### Results for crystals that contain antimony: Debye temperature, estimated Vickers hardness and density

In the table below are the Debye temperature, estimated Vickers hardness and density of 6 crystals that contain antimony. These values were not taken from elsewhere but calculated by us with PBE in GPAW.

```
crystal            elastic Debye temperature (K)  estimated Vickers hardness (GPa)  density (g/cm³)
AlGaSbAs (P3m1)                              298                               5.0              4.6
Al3GaSb4 (P-43m)                             274                               4.4              4.4
Ga3SbP2 (I-4m2)                              340                               6.1              4.5
B3SbAs2 (Imm2)                               585                              16.4              5.5
AlGa2Sb2As (Imm2)                            278                               4.8              4.8
GaInSbAs (P3m1)                              238                               4.0              5.3
```

Knowing the density of a crystal in this table tells us little about its estimated Vickers hardness. If we group together the 3 crystals that contain aluminium, their mean density comes to 4.6 g/cm³, while the other crystals average 5.1 g/cm³. Of all the entries, B3SbAs2 shows the highest density, namely 5.5 g/cm³, and Al3GaSb4 the lowest, namely 4.4 g/cm³.